# Elastic constant C44, minimum optical phonon frequency, estimated Vickers hardness and elastic constant C11 for a set of crystals of space group P3m1

For 11 crystals of space group P3m1 we calculated the elastic constant C44, minimum optical phonon frequency, estimated Vickers hardness and elastic constant C11 with PET-MAD-S 1.6, running UPET, and the results are summarised below.

| crystal | C44 (GPa) | min. optical phonon at Γ (cm⁻¹) | estimated Vickers hardness (GPa) | C11 (GPa) |
|---|---|---|---|---|
| GaBN2 | 119.51 | 267 | 19.73 | 404 |
| GaInN2 | 62.88 | 111 | 11.15 | 257 |
| Ge3C | 52.24 | 93 | 8.97 | 163 |
| InBAsP | 40.67 | 79 | 7.24 | 136 |
| Si11Ge | 45.65 | 62 | 8.28 | 165 |
| Si5Ge | 47.63 | 58 | 8.08 | 164 |
| GaInAs2 | 26.88 | 54 | 4.78 | 101 |
| Ga3SbAs2 | 33.11 | 51 | 5.52 | 111 |
| In3P2N | 28.97 | 46 | 5.15 | 130 |
| AlIn3SbAs3 | 22.26 | 34 | 3.89 | 89 |
| Ga5In3Sb8 | 20.99 | 20 | 3.90 | 82 |

GaBN2 has the highest minimum optical phonon frequency in the table (267 cm⁻¹), and Ga5In3Sb8 the lowest minimum optical phonon frequency (20 cm⁻¹). Crystals with a higher minimum optical phonon frequency tend to have a higher estimated Vickers hardness as well. The tendency does not hold for InBAsP against Si11Ge: the minimum optical phonon frequency is higher for InBAsP (79 cm⁻¹ against 62 cm⁻¹), whereas its estimated Vickers hardness is lower (7.24 GPa against 8.28 GPa). Of the crystals listed, 3 contain nitrogen. Their mean minimum optical phonon frequency is 141 cm⁻¹, compared with 56 cm⁻¹ for the rest.